Calculations with PBEsol in VASP were carried out for 11 films with (001) faces. The table lists the resulting density of states near the Fermi level, mean nearest-neighbour distance and work function.

```
crystal          crystal structure                     film  DOS within 0.2 eV of the Fermi level (states/eV per atom)  mean nearest-neighbour distance (Å)  work function (eV)
TaC(001)                         –   9 Å, Ta at the surface                                                       0.32                                 2.13                 3.6
Ni2Pt(001)                    P2/m                    6.3 Å                                                       1.72                                 2.50                 5.4
Co2NiRuSi4(001)                  –   9 Å, Ni at the surface                                                       0.69                                 2.31                 4.7
Cu(001)                        fcc                    3.6 Å                                                       0.34                                 2.46                 4.8
VS(001)                       Pnma                    5.7 Å                                                       0.91                                 2.29                 4.5
HfNbN2(001)                   Pmmn                   15.8 Å                                                       0.34                                 2.19                 3.7
Ir(001)                        fcc                   15.3 Å                                                       1.06                                 2.67                 5.7
NbIrSi(001)                   Pnma                   14.5 Å                                                       0.65                                 2.48                 4.4
In3Sn2(001)                      –  11 Å, Sn at the surface                                                       0.49                                 3.26                 4.2
Hf3SiCN(001)                     –  14 Å, Si at the surface                                                       0.54                                 2.25                 4.2
In(001)                     I4/mmm                   11.3 Å                                                       0.55                                 3.32                 4.1
```

The work function ranged from 3.6 eV for TaC(001) to 5.7 eV for Ir(001). Crystals with a larger work function generally had a higher density of states near the Fermi level as well. The trend did not hold for Cu(001) compared with In(001). Although Cu(001) had the larger work function (4.8 eV versus 4.1 eV), its density of states near the Fermi level (0.34 states/eV per atom) was lower than that of In(001) (0.55 states/eV per atom).